The following table covers 8 crystals that contain lithium. It shows their calculated volume per atom, band gap, density and effective electron mass, obtained with PW91 in SIESTA 5.4.2.

| crystal | structure | volume per atom (Å³) | band gap (eV) | density (g/cm³) | electron mass (mₑ) |
|---|---|---|---|---|---|
| BaLiF3 | cubic perovskite | 13.0 | 6.679 | 5.15 | 0.58 |
| Na5LiF6 | P-3m1 | 12.3 | 6.232 | 2.66 | 0.61 |
| Li2SnF6 | P-31m | 11.5 | 4.432 | 3.95 | 0.83 |
| Li4H3IO3 | P2_1/m | 13.9 | 4.422 | 2.23 | 0.48 |
| LiScHf2O6 | Pmm2 | 14.0 | 3.373 | 5.97 | 0.85 |
| NaLiS | half-Heusler | 20.2 | 3.067 | 1.70 | 0.33 |
| Ba2LiAgF6 | Fm-3m | 15.1 | 2.723 | 5.55 | 0.50 |
| LiBiTe2 | R-3m | 30.0 | 1.085 | 6.53 | 0.16 |

For the volume per atom, the two ends of the range are LiBiTe2 and Li2SnF6. LiBiTe2 sits at the top with 30.0 Å³, and Li2SnF6 sits at the bottom with 11.5 Å³. Most crystals with a larger band gap have a smaller volume per atom. This is a tendency, not a strict rule. BaLiF3 and Li2SnF6 go against this tendency. BaLiF3 has the larger band gap of the two (6.679 eV and 4.432 eV), but its volume per atom of 13.0 Å³ is larger than that of Li2SnF6, which is 11.5 Å³.